# Band gap, density and volume per atom of crystals that contain fluorine

This file holds band gap, density and volume per atom for 12 crystals that contain fluorine. The values come from optB88-vdW calculations run in VASP. Unlike the other values, the mean atomic mass does not come from the calculations. It is fixed by the formula.

```
crystal         structure  band gap (eV)  mean atomic mass (u)  density (g/cm³)  volume per atom (Å³)
BaGaGeF            P4/nmm            0.0                  74.7            5.531                 22.42
CdPbF4             P4/mmm            2.9                  65.9            7.211                 15.18
BaAlGeF            P4/nmm            0.0                  64.0            4.773                 22.26
Cs2PtF6             P-3m1            2.5                  63.9            5.764                 18.40
LuAgF4               R-3m            2.2                  59.8            7.017                 14.15
LaLuF6               P2/m            6.4                  53.5            5.695                 15.59
LuYF6                P2/m            7.4                  47.2            5.567                 14.09
KCdF3    cubic perovskite            3.1                  41.7            4.002                 17.30
ScAgF4               R-3m            2.4                  38.1            4.771                 13.27
KFeF3              P4/mmm            0.0                  30.4            3.631                 13.90
KMnF3    cubic perovskite            1.4                  30.2            3.399                 14.76
KMgF3    cubic perovskite            7.3                  24.1            3.131                 12.77
```

BaGaGeF has the largest volume per atom in the table, 22.42 Å³. KMgF3 has the smallest volume per atom, 12.77 Å³. In most cases, the volume per atom is larger where the mean atomic mass is higher. This is a tendency, not a rule. Compare LuAgF4 and KCdF3. LuAgF4 has the higher mean atomic mass, 59.8 u against 41.7 u. But its volume per atom is smaller, 14.15 Å³ against 17.30 Å³.